In the following table you will find 10 crystals that contain carbon together with their minimum optical phonon frequency and volume per atom. All of these numbers were calculated with r2SCAN in the unnamed plane-wave code.

| crystal | min. optical phonon at Γ (cm⁻¹) | volume per atom (Å³) |
|---|---|---|
| Sr6SeCN2 (P4/mmm) | -161 | 25.25 |
| ZrSi7C8 (P3m1) | -32 | 11.01 |
| La5Pb3C (P6_3/mcm) | -29 | 31.19 |
| Ge9Sn4C3 (P3m1) | 28 | 21.14 |
| GePb2C (P3m1) | 33 | 25.01 |
| TiRuWC (P6_3mc) | 39 | 12.65 |
| Si5Sn2C (Cmm2) | 86 | 20.40 |
| TaNb2WC4 (P4/mmm) | 117 | 10.98 |
| Si6GeC5 (P31m) | 192 | 11.76 |
| CO2 (P3_221) | 210 | 7.12 |

Crystals with a higher minimum optical phonon frequency mostly have a smaller volume per atom. The tendency does not hold for GePb2C and ZrSi7C8. The minimum optical phonon frequency of GePb2C is 33 cm⁻¹ and that of ZrSi7C8 is -32 cm⁻¹, but the volume per atom of GePb2C, 25.01 Å³, is larger than the 11.01 Å³ of ZrSi7C8. Of all the crystals here, CO2 has the highest minimum optical phonon frequency (210 cm⁻¹), while Sr6SeCN2 has the lowest (-161 cm⁻¹). Where you see a negative phonon frequency in the table, read it as an imaginary frequency. It shows that the structure is not stable in this form. Not all of these crystals are known to be makeable, and calculations of this kind cannot settle that. Some exist only on paper.